Ionisation energy, electron affinity and band gap of films with (100) faces

For 15 films with (100) faces, we calculated the ionisation energy, electron affinity and band gap with PBE in CP2K, and the results are collected in the table below. Structural relaxation had been carried out beforehand with PBEsol.

| crystal | crystal structure | film | ionisation energy (eV) | electron affinity (eV) | band gap (eV) |
|---|---|---|---|---|---|
| MgZn3Hg2O6(100) | C2 | 10.1 Å | 5.9 | 5.1 | 0.787 |
| Al2GaAs2P(100) | Imm2 | 9.9 Å | 5.3 | 4.5 | 0.778 |
| CaLi2GeO4(100) | I-42m | 7.7 Å | 7.0 | 3.6 | 3.440 |
| CdPb3Te4(100) | C2/m | 21.9 Å | 4.1 | 3.5 | 0.591 |
| ScNbO4(100) | Pmn2_1 | 5.1 Å | 6.6 | 3.4 | 3.212 |
| HfTiO4(100) | Pmn2_1 | 3.9 Å | 7.6 | 3.4 | 4.239 |
| Cd2PbS3(100) | Imm2 | 8.4 Å | 5.0 | 3.2 | 1.777 |
| Si5Ge(100) | Imm2 | 5.8 Å, H-capped | 4.7 | 3.2 | 1.524 |
| BaTa2O6(100) | Pbam | 9.1 Å | 5.8 | 3.0 | 2.798 |
| ZrHfO4(100) | I-4m2 | 4.0 Å | 7.5 | 3.0 | 4.590 |
| RbAuO2(100) | Cmcm | 9.4 Å | 3.5 | 2.4 | 1.093 |
| AlBN2(100) | Pmn2_1 | 7.1 Å | 5.3 | 2.3 | 2.984 |
| RbTlO(100) | P4/nmm | 5.1 Å | 3.6 | 2.3 | 1.278 |
| SrTiO3(100) | I4/mcm | 5.5 Å | 5.5 | 2.3 | 3.182 |
| BaLiTeF(100) | P4/nmm | 8.9 Å | 3.8 | 1.9 | 1.968 |

Among the crystals listed, the highest ionisation energy is found for HfTiO4(100), at 7.6 eV, while RbAuO2(100) has the lowest, at 3.5 eV. There is a clear tendency for the band gap to be larger in crystals whose ionisation energy is higher. Exceptions do occur. MgZn3Hg2O6(100) has a higher ionisation energy than BaLiTeF(100) (5.9 eV against 3.8 eV), yet its band gap is smaller (0.787 eV against 1.968 eV). A further exception is Al2GaAs2P(100) compared with RbTlO(100): its ionisation energy is higher (5.3 eV against 3.6 eV), yet its band gap is smaller (0.778 eV against 1.278 eV). A mean ionisation energy of 5.9 eV is found for the 9 crystals that contain oxygen, and one of 4.7 eV for all others.